**Band gaps of crystals that contain bromine**

Below you'll find the band gaps of 18 crystals that contain bromine. Everything was calculated in the unnamed plane-wave code at the r2SCAN level. Just to be clear, the mean atomic mass comes from the formula, not from the calculations.

\begin{tabular}{lrrr}
\hline
crystal & structure & mean atomic mass (u) & band gap (eV) \\
\hline
K2Br3 & P-3m1 & 64 & 0.00 \\
Cs3Sc2Br9 & P6\_3/mmc & 86 & 3.35 \\
KBr3 & Cu3Au type & 70 & 0.00 \\
RbBr & P4/mmm & 83 & 4.76 \\
MgBr2 & CdI2 type & 61 & 5.11 \\
TiBr3 & P-1 & 72 & 0.59 \\
K2Br & antifluorite & 53 & 0.00 \\
CsGeBr3 & Pm-3m & 89 & 0.71 \\
TlBr3 & Cu3Au type & 111 & 0.00 \\
SrBr2 & Pnma & 82 & 5.15 \\
Mo2Br & cubic Laves & 91 & 0.00 \\
GeBr & CsCl type & 76 & 0.00 \\
CrBrO & Pmmn & 49 & 2.19 \\
CdBr2 & P6\_3mc & 91 & 3.52 \\
BaBrF & P4/nmm & 79 & 7.09 \\
NH4Br & P-43m & 16 & 4.82 \\
ZnBr2 & fluorite & 75 & 0.19 \\
TaBr5 & C2/m & 97 & 2.28 \\
\hline
\end{tabular}

The band gap of RbBr is 4.76 eV, that of NH4Br is 4.82 eV, so hardly any difference. Their mean atomic mass, though, is 83 u versus 16 u. Sorting by band gap doesn't put mean atomic mass in any recognisable order here. Of the crystals listed, 3 contain potassium. Their band gap averages 0.00 eV, against 2.65 eV for the remaining ones.